The values below were calculated, not measured. They cover elastic constant C13, formation energy and maximum zone-centre phonon frequency without LO shift for 8 crystals of space group P-4m2 and were obtained with PBEsol in VASP. The mean atomic mass was not calculated but followed from the formula.

```
crystal    C13 (GPa)  mean atomic mass (u)  formation energy (eV/atom)  max. phonon at Γ, no LO shift (cm⁻¹)
HfMoN2F2       112.0                 56.74                       -1.61                                   649
Y2AlInN4       104.4                 46.96                       -1.05                                   642
CsRbMgSe2       16.3                 80.12                       -0.82                                   245
BeCuS2          79.6                 34.17                       -0.61                                   577
AlGa3P4         61.5                 45.01                       -0.45                                   451
CdHgS2          54.7                 94.28                       -0.39                                   279
HfTaC2         164.2                 95.87                       -0.21                                   734
GePbC2          91.7                 75.96                        1.00                                   632
```

The two rankings, by maximum zone-centre phonon frequency without LO shift and by elastic constant C13, were identical. In elastic constant C13, the table spanned 16.3 GPa (CsRbMgSe2) to 164.2 GPa (HfTaC2).